Table of mean nearest-neighbour distance, density and formation energy for a set of crystals of three elements

Using SIESTA with LDA, we computed the mean nearest-neighbour distance, density and formation energy for a set of 11 crystals of three elements, listed in the table that follows. The mean atomic mass listed for each crystal is fixed by its formula and is not an outcome of the calculations.

```
crystal            mean atomic mass (u)  mean nearest-neighbour distance (Å)  density (g/cm³)  formation energy (eV/atom)
Ga3Sb2P (P3m1)                    80.61                                 2.49             5.27                      −0.152
HgPb4Se5 (I4/mmm)                142.42                                 2.90             8.75                      −0.495
GePb4C3 (R3m)                    117.18                                 2.35             9.10                       1.322
TiCoGe (P-62m)                    59.81                                 2.42             7.63                      −0.687
NbBiTe4 (Pmn2_1)                 135.38                                 2.82             7.45                      −0.191
FeCo2Ni (P4/mmm)                  58.10                                 2.43             9.50                      −0.018
TiSnSe4 (P3m1)                    80.41                                 2.63             5.79                      −0.727
Pt2Se3S (P3m1)                   109.86                                 2.48             9.63                      −0.401
MoSn2Te6 (R-3)                   122.11                                 2.77             7.04                      −0.111
NbSe2F (Amm2)                     67.46                                 2.24             4.42                      −1.189
Ga2SbN (Cm)                       68.80                                 2.14             6.23                      −0.171
```

There is a general tendency for a higher mean atomic mass to come with a larger mean nearest-neighbour distance, with some exceptions. Compare FeCo2Ni with Ga2SbN: the mean nearest-neighbour distance is larger for FeCo2Ni (2.43 Å against 2.14 Å), while the mean atomic mass is lower (58.10 u against 68.80 u). The mean nearest-neighbour distance spans from 2.14 Å for Ga2SbN up to 2.90 Å for HgPb4Se5.